Listed here are 9 point defects in crystals that contain aluminium with their change in volume per atom and maximum gap near the Fermi level, calculated with PBEsol in VASP 6.6.1.

\begin{tabular}{lrrrr}
\hline
crystal & crystal structure & defect & change in volume (\%) & max. gap near the Fermi level (eV) \\
\hline
AlGaO3 & Cm & 5.56\% N & 0.80 & 2.113 \\
AlGaS3 & R-3 & 12.5\% Si & -0.13 & 1.347 \\
LiAlO2 & Pna2\_1 & Zn-doped, cell of 32 atoms & 3.03 & 4.075 \\
Al2SbAs & F-43m & 25\% Si & -0.36 & 0.474 \\
Al5GaN6 & P3m1 & Sc-doped, cell of 48 atoms & 1.38 & 3.382 \\
Al2Ga4As3P3 & P3m1 & Si-doped, cell of 36 atoms & 0.42 & 0.863 \\
AlBiO3 & R3c & 12.5\% Hf & -1.41 & 2.868 \\
AlGa3P4 & P-4m2 & 16.7\% Zn & -0.50 & 1.341 \\
Al2InN3 & P3m1 & 6.25\% Pb & 2.64 & 0.377 \\
\hline
\end{tabular}

The change in volume per atom shows no clear trend with the maximum gap near the Fermi level.